The distance to the site's neighbours and change in volume per atom shown for the following 14 point defects in crystals that contain tellurium were obtained by calculation, with PBEsol as the method and the unnamed code as the code.

| crystal | crystal structure | defect | mean distance to neighbours (Å) | change in volume (%) |
|---|---|---|---|---|
| Ge2BiSbTe5 | Cm | Pb-doped, cell of 36 atoms | 3.1501 | 0.31 |
| SnPbTe2 | R-3m | Se-doped, cell of 28 atoms | 3.0696 | −1.08 |
| Mg4CdTe4Se | R-3m | 6.25% Sb | 3.0214 | 1.15 |
| Ge2TeS | Cm | 8.33% I, −2% biaxial strain in the (100) plane | 2.9368 | 2.45 |
| ZnCuAgSnTe4 | I-4 | In-doped, cell of 32 atoms | 2.8050 | −0.33 |
| Mg2InAgTe4 | I-42m | Cd-doped, cell of 40 atoms | 2.7998 | −0.22 |
| MnCdTeSe | Cm | Bi-doped, cell of 32 atoms | 2.7757 | 1.42 |
| ZrTe | WC type | P-doped, cell of 36 atoms | 2.7378 | −1.10 |
| CdCuAgSiTe4 | I-4 | Au-doped, cell of 40 atoms | 2.7195 | −0.93 |
| PbTe | rock salt | 6.25% Re | 2.7194 | −1.99 |
| ZnCdHgTe3 | P3m1 | Ga-doped, −2.4% biaxial strain in the (0001) plane, cell of 24 atoms | 2.6776 | 0.12 |
| Cd4TeS3 | R-3m | Ga-doped, cell of 32 atoms | 2.6150 | −0.70 |
| FeTe2 | Pnnm | Bi-doped, cell of 24 atoms | 2.6046 | 0.49 |
| Mg3TeO6 | R-3 | N-doped, cell of 40 atoms | 2.1114 | 0.76 |

Among these crystals, Ge2TeS with 8.33% I has the largest change in volume per atom (2.45 %) and PbTe with 6.25% Re the smallest (−1.99 %). Across these entries, the change in volume per atom and the distance to the site's neighbours vary without an evident pattern between them.